Defect formation energy and outward shift of the neighbours across point defects in crystals that contain nitrogen

Each row is one of 8 point defects in crystals that contain nitrogen, with its defect formation energy and outward shift of the neighbours as calculated with PBE in VASP 6.6.1.

| crystal | crystal structure | defect | defect formation energy (eV) | mean outward shift of neighbours (Å) |
|---|---|---|---|---|
| InAlN2 | P3m1 | In vacancy (site 1 of 3), cell of 35 atoms | 5.8 | 0.1 |
| GaInN2 | P3m1 | In vacancy, −1% biaxial strain in the (0001) plane, cell of 35 atoms | 5.5 | 0.1 |
| BN | wurtzite | B vacancy, cell of 35 atoms | 5.4 | 0.2 |
| GaAlN2 | P3m1 | N vacancy (next to 3 Al and 1 Ga), cell of 31 atoms | 5.1 | 0.0 |
| Hf2TiCN2 | P-3m1 | C vacancy, cell of 23 atoms | 1.9 | 0.0 |
| Hf4C3N | Pm-3m | C-on-N antisite, cell of 32 atoms | 1.7 | 0.0 |
| ScAlN2 | C2/m | Al-on-Sc antisite, +1% biaxial strain in the (11-20) plane, cell of 36 atoms | 1.6 | -0.1 |
| Zn2SiGeN4 | Pc | Si-on-Ge antisite, cell of 32 atoms | -2.3 | -0.1 |

On the whole, outward shift of the neighbours and defect formation energy go up together, in the sense that crystals whose outward shift of the neighbours is larger mostly have a higher defect formation energy. Take the B vacancy in BN and the In vacancy in InAlN2, though. The outward shift of the neighbours of the B vacancy in BN is larger, 0.2 Å to 0.1 Å, but its defect formation energy, at 5.4 eV, is lower than the 5.8 eV of the In vacancy in InAlN2. Of all the crystals here, the In vacancy in InAlN2 gives the highest defect formation energy, 5.8 eV, and the Si-on-Ge antisite in Zn2SiGeN4 the lowest defect formation energy, -2.3 eV. Here we treat the defects as neutral, and the energies assume atoms are exchanged with the pure elements.